For 9 crystals of space group P6_3/mmc that contain carbon, density of states near the Fermi level, lattice parameter a and formation energy were calculated with PBEsol in VASP. The table sums up what came out.

| crystal | DOS within 0.2 eV of the Fermi level (states/eV per atom) | a (Å) | formation energy (eV/atom) |
|---|---|---|---|
| Zr2InC | 0.281 | 3.3313 | -0.7886 |
| Zr2TlC | 0.291 | 3.3466 | -0.7350 |
| Zr2AlC | 0.331 | 3.2908 | -0.7144 |
| Zr2GaC | 0.369 | 3.3007 | -0.8016 |
| HfTi2C2 | 0.409 | 3.1347 | -0.7604 |
| V2GaC | 0.563 | 2.9025 | -0.5977 |
| Zr2TiC | 0.626 | 3.2188 | -0.3996 |
| AlW2C | 0.627 | 2.9770 | -0.0202 |
| Nb3C2 | 0.668 | 3.1307 | -0.4248 |

Of all the crystals listed, Nb3C2 has the highest density of states near the Fermi level (0.668 states/eV per atom) and Zr2InC the lowest (0.281 states/eV per atom). Sorting by lattice parameter a mostly sorts by density of states near the Fermi level in reverse: crystals with a larger lattice parameter a generally show a lower density of states near the Fermi level. Nb3C2 goes against this: its lattice parameter a is larger than that of V2GaC (3.1307 Å against 2.9025 Å), yet its density of states near the Fermi level is higher (0.668 states/eV per atom against 0.563 states/eV per atom).